Table of lattice parameter a, density and minimum direct gap: crystals of space group R3

The following 12 crystals of space group R3 were calculated with r2SCAN+rVV10 in the unnamed plane-wave code, and the table reports their lattice parameter a, density and minimum direct gap. Of the quantities listed, the mean atomic mass is the one determined by the formula and not by the calculations.

| crystal | a (Å) | density (g/cm³) | minimum direct gap (eV) | mean atomic mass (u) |
|---|---|---|---|---|
| GaAsP2S6 | 6.3197 | 2.93 | 1.25 | 39.90 |
| Sn3TeSe5 | 6.7122 | 5.90 | 0.78 | 97.62 |
| Lu4ScAl2GaO12 | 5.3161 | 7.72 | 4.38 | 53.03 |
| LaGaBi2O6 | 5.7820 | 8.23 | 2.96 | 72.26 |
| Li2BiAsO6 | 5.1521 | 6.11 | 2.31 | 39.38 |
| GaAsP2Se6 | 6.6160 | 4.44 | 1.05 | 68.04 |
| LaGaB2O6 | 4.9515 | 4.75 | 4.51 | 32.62 |
| Li2BiPO6 | 5.0369 | 5.82 | 2.04 | 34.98 |
| YIn3O6 | 5.5620 | 6.72 | 2.71 | 52.94 |
| SnSb2O6 | 5.5852 | 5.83 | 2.53 | 50.91 |
| Li2VBiO6 | 5.1838 | 5.67 | 1.61 | 36.98 |
| GaAsP2Te6 | 7.0772 | 5.33 | 0.52 | 97.22 |

- The lattice parameters a range from 4.9515 Å for LaGaB2O6 to 7.0772 Å for GaAsP2Te6.
- The lattice parameters a and mean atomic masses broadly follow each other: where the lattice parameter a is larger, the mean atomic mass is mostly higher too.
- The trend does not hold for GaAsP2S6 and Lu4ScAl2GaO12. Although the lattice parameter a of GaAsP2S6 is larger (6.3197 Å compared with 5.3161 Å), its mean atomic mass of 39.90 u is lower than the 53.03 u of Lu4ScAl2GaO12.
- A mean lattice parameter a of 5.3212 Å is found for the 8 crystals that contain oxygen, against 6.6813 Å for all other entries.
- The lattice parameter a rises monotonically along GaAsP2S6 6.3197 Å, GaAsP2Se6 6.6160 Å, GaAsP2Te6 7.0772 Å, in which only one element changes down the group.